Calculation setup: RPBE, code SIESTA. The table gives density, volume per atom and density of states near the Fermi level for 9 crystals of space group C2/m. The mean atomic mass is not a calculated result. It follows directly from the formula.

```
crystal      density (g/cm³)  mean atomic mass (u)  volume per atom (Å³)  DOS within 0.2 eV of the Fermi level (states/eV per atom)
Al3Cu                  3.916                  36.1                  15.3                                                      0.355
BaSrGa8                5.469                  78.3                  23.8                                                      0.270
Pb2BiAsS6              5.617                  89.1                  26.3                                                      0.688
Al5NiCu2Rh2            6.055                  52.7                  14.4                                                      0.332
BaCu2As2               6.218                  82.9                  22.1                                                      0.440
BaNi2As2               6.326                  80.9                  21.2                                                      0.804
BaPd2As2               7.274                 100.0                  22.8                                                      0.482
WMoSi4                 7.870                  65.4                  13.8                                                      0.089
Zr3HfC4                7.905                  62.5                  13.1                                                      0.147
```

In most cases, the crystal with the larger volume per atom also has the higher mean atomic mass. Compare Al3Cu with WMoSi4: volume per atom 15.3 Å³ against 13.8 Å³, so Al3Cu has the larger volume per atom. Its mean atomic mass, 36.1 u, is still lower than the 65.4 u of WMoSi4. The 4 crystals that contain arsenic have a mean volume per atom of 23.1 Å³, the rest a mean of 16.1 Å³. The volume per atom of Pb2BiAsS6 is the largest in the set (26.3 Å³), and that of Zr3HfC4 is the smallest (13.1 Å³).